Distance to the site's neighbours and change in volume per atom of point defects in crystals that contain silicon

The following table collects calculated distance to the site's neighbours and change in volume per atom for 14 point defects in crystals that contain silicon. We obtain them with MACE-MPA-0+D3(BJ) in MACE 0.3.16.

<table>
<tr><th>crystal</th><th>crystal structure</th><th>defect</th><th>mean distance to neighbours (Å)</th><th>change in volume (%)</th></tr>
<tr><td>MgSiN2</td><td>Pna2_1</td><td>V-doped, cell of 32 atoms</td><td>1.8164</td><td>1.726</td></tr>
<tr><td>SiGeO4</td><td>Cmmm</td><td>12.5% N, −1% biaxial strain in the (001) plane</td><td>1.8220</td><td>0.542</td></tr>
<tr><td>Si6GeC5</td><td>R3</td><td>N-doped, cell of 48 atoms</td><td>1.9459</td><td>-3.904</td></tr>
<tr><td>Mg2SiSnN4</td><td>C2</td><td>Ga-doped, cell of 32 atoms</td><td>1.9477</td><td>2.196</td></tr>
<tr><td>Si3Ge3N8</td><td>R3</td><td>Sb-doped, cell of 28 atoms</td><td>1.9897</td><td>3.219</td></tr>
<tr><td>SiO2</td><td>P4_12_12</td><td>12.5% Sb</td><td>1.9942</td><td>7.156</td></tr>
<tr><td>SiC</td><td>P6_3mc</td><td>16.7% Ga</td><td>1.9944</td><td>3.076</td></tr>
<tr><td>Ge2SiN4</td><td>I-42d</td><td>Sb-doped, cell of 28 atoms</td><td>2.0144</td><td>3.256</td></tr>
<tr><td>ZnAl2SiO6</td><td>P-3m1</td><td>Nb-doped, cell of 40 atoms</td><td>2.0989</td><td>3.340</td></tr>
<tr><td>Si4GeC5</td><td>I-4m2</td><td>Sb-doped, cell of 50 atoms</td><td>2.1004</td><td>1.457</td></tr>
<tr><td>ZrSiC2</td><td>R3m</td><td>Al-doped, cell of 28 atoms</td><td>2.1622</td><td>1.259</td></tr>
<tr><td>HfSi2SnO8</td><td>Cmm2</td><td>Cl-doped, cell of 24 atoms</td><td>2.3225</td><td>4.301</td></tr>
<tr><td>BaSi2</td><td>Pnma</td><td>Al-doped, cell of 24 atoms</td><td>2.5089</td><td>0.674</td></tr>
<tr><td>IrSi</td><td>P2_13</td><td>Ni-doped, cell of 32 atoms</td><td>2.6548</td><td>-0.709</td></tr>
</table>

The smallest distance to the site's neighbours belongs to V-doped MgSiN2 (1.8164 Å), the largest distance to the site's neighbours to Ni-doped IrSi (2.6548 Å). We find no clear pattern between the change in volume per atom and the distance to the site's neighbours in these crystals. The mean distance to the site's neighbours is 1.9421 Å among the 4 crystals that contain nitrogen, compared with 2.1604 Å among the others.